For 9 tin-doped crystals that contain silver I computed the change in volume per atom, distance to the site's neighbours and substitution energy using PET-MAD-S 1.6 as implemented in UPET. The values are collected below.

```
crystal     crystal structure                      defect  change in volume (%)  mean distance to neighbours (Å)  substitution energy (eV)
Mg2Ag                  I4/mmm  Sn-doped, cell of 27 atoms                  0.90                             3.19                     0.100
Mg4Ag3Au                Im-3m  Sn-doped, cell of 32 atoms                  1.04                             2.93                     0.658
In2Ag3BiO6               C2/m  Sn-doped, cell of 36 atoms                  0.21                             2.10                     0.071
GaAg2                   P-62m  Sn-doped, cell of 27 atoms                  2.23                             2.92                     0.338
InAg3              Cu3Au type  Sn-doped, cell of 32 atoms                  0.37                             2.98                     0.320
Y2AgAuO4                P-6m2  Sn-doped, cell of 32 atoms                 -1.28                             2.11                     6.147
Ag3AsO4                 P-43n  Sn-doped, cell of 32 atoms                  0.44                             1.96                     1.040
CdAgSb           half-Heusler  Sn-doped, cell of 24 atoms                 -0.33                             2.85                     0.068
InAgO2               P6_3/mmc  Sn-doped, cell of 32 atoms                  0.23                             2.10                     0.119
```

The substitution energy ranges from 0.068 eV for Sn-doped CdAgSb to 6.147 eV for Sn-doped Y2AgAuO4. Knowing the substitution energy of a crystal in this table tells me little about its change in volume per atom.

For the defect energies I assume neutral defects and atoms exchanged with the pure elements.